# Point defects in crystals that contain tellurium: change in volume per atom and distance to the site's neighbours

Here we look at 16 point defects in crystals that contain tellurium. For each one, the table gives the change in volume per atom and distance to the site's neighbours, calculated with r2SCAN+D3(BJ)-ATM using the unnamed plane-wave code.

| crystal | crystal structure | defect | change in volume (%) | mean distance to neighbours (Å) |
|---|---|---|---|---|
| Zn6TeSe3S2 | P2 | N-doped, cell of 24 atoms | -5.3 | 1.98 |
| Ga3InTeSe3 | P3m1 | Br-doped, −0.75% biaxial strain in the (0001) plane, cell of 32 atoms | -0.7 | 2.64 |
| Cd6TeSe5 | P3m1 | In-doped, cell of 36 atoms | 1.0 | 2.72 |
| Ga2TeSe | R3m | 14.3% As, −0.5% biaxial strain in the (0001) plane | -2.3 | 2.45 |
| CdTe | zinc blende | Na-doped, cell of 32 atoms | 0.6 | 2.94 |
| Al3Tl3TeSe5 | Cm | Ge-doped, cell of 36 atoms | 0.2 | 2.69 |
| Sb2TeSe2 | R3m | S-doped, cell of 35 atoms | -0.5 | 2.95 |
| Bi3Te2S | P-3m1 | Se-doped, cell of 48 atoms | -0.6 | 2.89 |
| Hf2TeSe2S | P3m1 | 25% I | 1.9 | 2.93 |
| LaBiTe2O | P4/nmm | Se-doped, cell of 30 atoms | -1.1 | 2.65 |
| Al2CuAgTe4 | I-42m | Ge-doped, cell of 32 atoms | 0.8 | 2.76 |
| InSiTe3 | P-31m | Bi-doped, cell of 30 atoms | -0.2 | 2.66 |
| BiSb3Te3S3 | R3m | 8.33% P | -1.6 | 2.63 |
| Mg2Zn2Hg3Te7 | Cm | In-doped, cell of 28 atoms | 2.7 | 2.88 |
| Pt3Te4 | R-3m | S-doped, cell of 28 atoms | -1.2 | 2.49 |
| HgTe | zinc blende | As-doped, cell of 32 atoms | -1.7 | 2.56 |

The crystal with the largest change in volume per atom is In-doped Mg2Zn2Hg3Te7 (2.7 %), and the one with the smallest change in volume per atom is N-doped Zn6TeSe3S2 (-5.3 %). As a rule, crystals with a larger distance to the site's neighbours also have a larger change in volume per atom, though the rule does not hold in every case. One exception is given by S-doped Sb2TeSe2 and In-doped Cd6TeSe5, with values of distance to the site's neighbours of 2.95 Å and 2.72 Å and values of change in volume per atom of -0.5 % and 1.0 %. Here the crystal with the larger distance to the site's neighbours, S-doped Sb2TeSe2, has the smaller change in volume per atom. Looking only at the distance to the site's neighbours, we could hardly tell Se-doped Bi3Te2S (2.89 Å) from In-doped Mg2Zn2Hg3Te7 (2.88 Å). Their change in volume per atom, however, is clearly different, with -0.6 % for Se-doped Bi3Te2S and 2.7 % for In-doped Mg2Zn2Hg3Te7.